Computed volume per atom and density for crystals of space group P3m1

We calculated the volume per atom and density of 13 crystals of space group P3m1 with PBE, using ABINIT 10.8.3, and collected the results in this table. The mean atomic mass is taken from the formula rather than from the calculations.

```
crystal    volume per atom (Å³)  mean atomic mass (u)  density (g/cm³)
Si5Ge                     20.91                    36             2.82
ScBN2                     10.26                    21             3.39
Al2SbP                    25.19                    52             3.41
Ti2Si3C5                  11.55                    24             3.45
Al5GaSb6                  30.11                    78             4.30
GaBPN                     12.03                    31             4.33
GaAlAs2                   23.61                    62             4.34
Al2GaSb3                  30.09                    81             4.50
In2SbP                    31.37                    96             5.06
AlIn3N4                   14.70                    53             6.04
Y2MgAg2Sn                 24.23                    89             6.13
Ga2InN3                   13.19                    49             6.22
YbMg2BiSb                 29.26                   110             6.27
```

In most cases, the crystals with a higher mean atomic mass also show a larger volume per atom. Not every pair fits. The mean atomic mass of GaAlAs2 is higher than that of Al2SbP (62 u against 52 u), and still the volume per atom of GaAlAs2 is smaller (23.61 Å³ against 25.19 Å³). Y2MgAg2Sn and Al5GaSb6 also go against the trend. Y2MgAg2Sn has the higher mean atomic mass (89 u against 78 u), yet its volume per atom is smaller (24.23 Å³ against 30.11 Å³). On average, the volume per atom is 29.20 Å³ for the 5 crystals that contain antimony and 16.31 Å³ for the rest. Not all of these crystals are necessarily possible to make. Calculations of this kind can't tell, and some of them exist only on paper.